Table of effective electron mass and mean nearest-neighbour distance for crystals that contain tin

Below you will find 17 crystals that contain tin, each with its effective electron mass and mean nearest-neighbour distance as calculated in SIESTA 5.4.2 with LDA+U.

```json
[
  {"crystal": "ZrTiSnPbO6", "structure": "Pmm2", "electron mass (mₑ)": 0.3, "mean nearest-neighbour distance (Å)": 2.03},
  {"crystal": "TiGeSn2O8", "structure": "Cmm2", "electron mass (mₑ)": 0.3, "mean nearest-neighbour distance (Å)": 1.95},
  {"crystal": "TiSnPb2O6", "structure": "Amm2", "electron mass (mₑ)": 0.5, "mean nearest-neighbour distance (Å)": 2.04},
  {"crystal": "TiSnPb2O6", "structure": "P4mm", "electron mass (mₑ)": 0.4, "mean nearest-neighbour distance (Å)": 2.05},
  {"crystal": "Sr2TiSnO6", "structure": "I4/m", "electron mass (mₑ)": 0.5, "mean nearest-neighbour distance (Å)": 2.08},
  {"crystal": "HfMn2SnO6", "structure": "R3", "electron mass (mₑ)": 0.4, "mean nearest-neighbour distance (Å)": 2.04},
  {"crystal": "Zr2TiSnO8", "structure": "I-4m2", "electron mass (mₑ)": 0.8, "mean nearest-neighbour distance (Å)": 1.91},
  {"crystal": "Mg2TiSnO6", "structure": "R3", "electron mass (mₑ)": 0.6, "mean nearest-neighbour distance (Å)": 1.98},
  {"crystal": "ZrTiSn2O6", "structure": "P4mm", "electron mass (mₑ)": 0.3, "mean nearest-neighbour distance (Å)": 2.01},
  {"crystal": "TiSi2SnO8", "structure": "Pmmm", "electron mass (mₑ)": 0.9, "mean nearest-neighbour distance (Å)": 1.85},
  {"crystal": "Li8GeSnO8", "structure": "Amm2", "electron mass (mₑ)": 0.6, "mean nearest-neighbour distance (Å)": 1.87},
  {"crystal": "ZrTiSnPbO6", "structure": "R3m", "electron mass (mₑ)": 1.1, "mean nearest-neighbour distance (Å)": 2.06},
  {"crystal": "Li8ZrSnO8", "structure": "Amm2", "electron mass (mₑ)": 0.7, "mean nearest-neighbour distance (Å)": 1.93},
  {"crystal": "ZrGeSn2O8", "structure": "Cmm2", "electron mass (mₑ)": 0.3, "mean nearest-neighbour distance (Å)": 1.97},
  {"crystal": "LiTiSnSbO6", "structure": "R3", "electron mass (mₑ)": 1.0, "mean nearest-neighbour distance (Å)": 2.02},
  {"crystal": "SrTiSnPbO6", "structure": "Pmmm", "electron mass (mₑ)": 0.4, "mean nearest-neighbour distance (Å)": 2.13},
  {"crystal": "Li8SnPbO8", "structure": "Amm2", "electron mass (mₑ)": 0.5, "mean nearest-neighbour distance (Å)": 1.93}
]
```

The mean nearest-neighbour distance ranges from 1.85 Å for TiSi2SnO8 up to 2.13 Å for SrTiSnPbO6. If you sort the crystals by mean nearest-neighbour distance, the effective electron mass jumps around without any clear trend. Although TiSnPb2O6 (P4mm) and ZrTiSnPbO6 (R3m) hardly differ in mean nearest-neighbour distance (2.05 Å, 2.06 Å), they differ clearly in effective electron mass (0.4 mₑ, 1.1 mₑ).